Crystals that contain lead: minimum optical phonon frequency, band gap and volume per atom

For 8 crystals that contain lead, the minimum optical phonon frequency, band gap and volume per atom were calculated with PBE+D3(BJ) using VASP 6.6.1 and are given below.

```
crystal   structure  min. optical phonon at Γ (cm⁻¹)  band gap (eV)  volume per atom (Å³)
Mg2PbN2       P-3m1                               67           0.00                14.384
TaPbPCl        P3m1                               28           0.00                22.545
SrPbAsBr       Pmm2                              -31           0.31                42.252
SnPbP2          R3m                               35           0.46                30.499
SiPbS4        P-4m2                               29           0.58                23.325
SnPbO2         P4mm                               97           0.60                18.653
HgPbSe2         R3m                               17           0.64                32.003
SnPbCl6          R3                               39           2.61                29.439
```

With 97 cm⁻¹, the minimum optical phonon frequency of SnPbO2 is the highest in the table. That of SrPbAsBr, -31 cm⁻¹, is the lowest. As a rule, crystals whose minimum optical phonon frequency is higher have a smaller volume per atom. The tendency is not followed by SnPbP2 and TaPbPCl. Although the minimum optical phonon frequency of SnPbP2 is higher (35 cm⁻¹ against 28 cm⁻¹), its volume per atom is larger than that of TaPbPCl (30.499 Å³ against 22.545 Å³).

In the table, negative phonon frequencies denote imaginary frequencies, which indicate that the structure is not stable in this form.